Using SIESTA with AM05, the formation energy, transverse speed of sound and Poisson's ratio were calculated for 9 crystals with the rock-salt structure. The table shows the results.

```
crystal  formation energy (eV/atom)  transverse speed of sound (km/s)  Poisson's ratio
CaO                           -3.07                               4.9             0.21
HfN                           -2.06                               3.5             0.25
BaO                           -2.65                               2.6             0.27
SnTe                          -0.30                               2.2             0.23
ZrN                           -2.09                               4.7             0.25
SrO                           -2.87                               3.5             0.23
VN                            -1.30                               5.2             0.28
InN                            0.06                               3.5             0.25
VC                            -0.54                               6.2             0.22
```

In this table, no clear link between the Poisson's ratio and the formation energy can be seen. The formation energy ranges from -3.07 eV/atom for CaO to 0.06 eV/atom for InN.